The table below gives the mean nearest-neighbour distance, surface energy, density of states near the Fermi level and work function of 7 films with (101) faces. All values were obtained from PBEsol calculations carried out in the unnamed plane-wave code.

```
crystal          crystal structure    film  mean nearest-neighbour distance (Å)  surface energy (J/m²)  DOS within 0.2 eV of the Fermi level (states/eV per atom)  work function (eV)
W2B(101)                    I4/mcm   9.0 Å                               2.3127                   3.68                                                        0.6                4.45
Nb8Ru(101)                  I4/mmm  12.3 Å                               2.6677                   2.78                                                        0.9                3.73
Ti2N(101)                   rutile   5.1 Å                               2.0003                   2.74                                                        1.1                3.05
FeNi(101)                   P4/mmm  10.1 Å                               2.4460                   2.56                                                        0.9                5.09
Th2Al(101)                  I4/mcm  11.2 Å                               3.0290                   1.42                                                        1.3                3.31
CoSn2(101)                  I4/mcm   4.1 Å                               2.5954                   1.00                                                        1.0                4.48
Ba2LuCu3O6(101)             P4/mmm   3.6 Å                               1.9870                   0.92                                                        1.1                3.99
```

Th2Al(101) shows the highest density of states near the Fermi level (1.3 states/eV per atom) and W2B(101) the lowest (0.6 states/eV per atom). A higher density of states near the Fermi level is, on the whole, accompanied by a lower surface energy. The comparison of Ti2N(101) with CoSn2(101) runs counter to this trend. Although Ti2N(101) has the higher density of states near the Fermi level of the two (1.1 states/eV per atom against 1.0 states/eV per atom), its surface energy is higher (2.74 J/m² against 1.00 J/m²).